For 12 crystals that contain cadmium we have calculated the elastic constant C33, elastic constant C11, elastic constant C13 and bulk modulus with PBEsol, and the runs were done in the unnamed plane-wave code. The results are tabulated below.

| crystal | structure | C33 (GPa) | C11 (GPa) | C13 (GPa) | bulk modulus (GPa) |
|---|---|---|---|---|---|
| ZnCdCu2O4 | P4/mmm | 216.64 | 217.3 | 153.5 | 175 |
| ZrCdN2 | P3m1 | 323.61 | 315.8 | 99.4 | 176 |
| CdWN2 | P6_3/mmc | 283.73 | 475.9 | 95.9 | 208 |
| Zn2CdCu | P4/mmm | 96.52 | 115.1 | 89.2 | 96 |
| Cd2SeO | P-4m2 | 63.76 | 107.9 | 63.6 | 70 |
| Zn2CdS3 | P6_3mc | 136.04 | 103.9 | 46.7 | 70 |
| TlCd2AgSe4 | I-42m | 60.62 | 60.9 | 45.2 | 51 |
| CdSnAs2 | I-42d | 74.46 | 75.7 | 44.5 | 55 |
| CdPbTeSe | R3m | 75.91 | 84.2 | 44.1 | 56 |
| CdP2 | I4_122 | 115.62 | 64.7 | 40.9 | 54 |
| ZnCd3Te4 | P3m1 | 78.32 | 62.6 | 28.2 | 43 |
| K4CdAs2 | R-3m | 38.43 | 28.5 | 7.4 | 16 |

The bulk modulus is highest for CdWN2 (208 GPa) and lowest for K4CdAs2 (16 GPa). Where the elastic constant C11 is higher, the bulk modulus is mostly higher as well, though not in every case. ZnCd3Te4 goes against this: its elastic constant C11 is higher than that of TlCd2AgSe4 (62.6 GPa against 60.9 GPa), yet its bulk modulus is lower (43 GPa against 51 GPa).